# Table of computed density and volume per atom for crystals of space group Cmmm

We compute the density and volume per atom of 13 crystals of space group Cmmm with PBE, using VASP 6.6.1, and collect the results in the table below. The mean atomic mass does not come from the calculations but follows directly from the formula.

```
crystal   density (g/cm³)  volume per atom (Å³)  mean atomic mass (u)
Rh                  10.36                 16.49                   103
MnRhBi3             10.22                 25.50                   157
KRh                  5.82                 20.27                    71
GaSbTe4              5.72                 33.97                   117
La3N2                5.68                 26.02                    89
Sn3PbS4              5.62                 25.56                    86
ScAs4                5.28                 21.68                    69
Be3TeSe2             5.13                 16.86                    52
Al5GaN6              4.61                  8.66                    24
Si4Sn                3.71                 20.71                    46
Si5P                 2.66                 17.84                    29
BeS                  2.55                 13.39                    21
RbH3                 2.15                 17.05                    22
```

A higher mean atomic mass mostly goes with a larger volume per atom in this set. Rh and Si4Sn illustrate a departure: the mean atomic mass is 103 u for Rh and 46 u for Si4Sn, but the volume per atom of Rh (16.49 Å³) is smaller than that of Si4Sn (20.71 Å³).